Computed volume per atom and density across crystals of two elements

This section collects volume per atom and density for 14 crystals of two elements. The values are results of PBE+D3 calculations carried out with CP2K 2026.2.

| crystal | structure | volume per atom (Å³) | density (g/cm³) |
|---|---|---|---|
| GaAg | WC type | 16.9 | 8.741 |
| LaGa2 | P6/mmm | 23.6 | 6.535 |
| BiTe | zinc blende | 46.4 | 6.025 |
| GeO2 | rutile | 9.8 | 5.899 |
| GeTe2 | P4_2/nmc | 31.9 | 5.697 |
| SnSe2 | Fd-3m | 27.6 | 5.542 |
| BaCd | CsCl type | 38.2 | 5.427 |
| InSe | R3m | 30.2 | 5.331 |
| Ge2Sn | Imm2 | 27.9 | 5.238 |
| BaSi2 | P6/mmm | 24.5 | 4.372 |
| Al5Ag | P2/m | 16.2 | 4.156 |
| AlSb | wurtzite | 29.8 | 4.147 |
| GeO2 | Fddd | 16.8 | 3.439 |
| AlN | zinc blende | 10.5 | 3.251 |

Of all entries, GeO2 (rutile) shows the smallest volume per atom, 9.8 Å³, and BiTe the largest, 46.4 Å³. Comparing the density with the volume per atom across the table reveals no consistent pattern. The density of a crystal follows from two quantities: the mean atomic mass and the volume per atom. Dividing the first, in u, by the second, in Å³, and multiplying by 1.6605 yields g/cm³.